# Films with (010) faces that contain oxygen: surface energy and mean nearest-neighbour distance

Below, 8 films with (010) faces that contain oxygen with their surface energy and mean nearest-neighbour distance, each value calculated at the rigid-ion Morse level in LAMMPS 22 Jul 2025.

```
crystal,crystal structure,film,surface energy (J/m²),mean nearest-neighbour distance (Å)
Li2ZrO3(010),C2/c,9.1 Å,3.01,2.01
GeSnO4(010),P2_1/c,5.0 Å,1.99,1.80
TiSnO4(010),Cmmm,13.4 Å,1.80,1.95
TiSiO4(010),Cmmm,15.6 Å,1.72,1.81
Sc2TiSiO7(010),Cm,4.3 Å,1.59,1.76
SiGeO4(010),P2_12_12,4.7 Å,1.30,1.60
MgZnO2(010),Cm,6.6 Å,1.27,1.93
Mg5ZnO6(010),Cmmm,19.0 Å,1.10,2.11
```

Surface energy and mean nearest-neighbour distance show no clear relation in this table.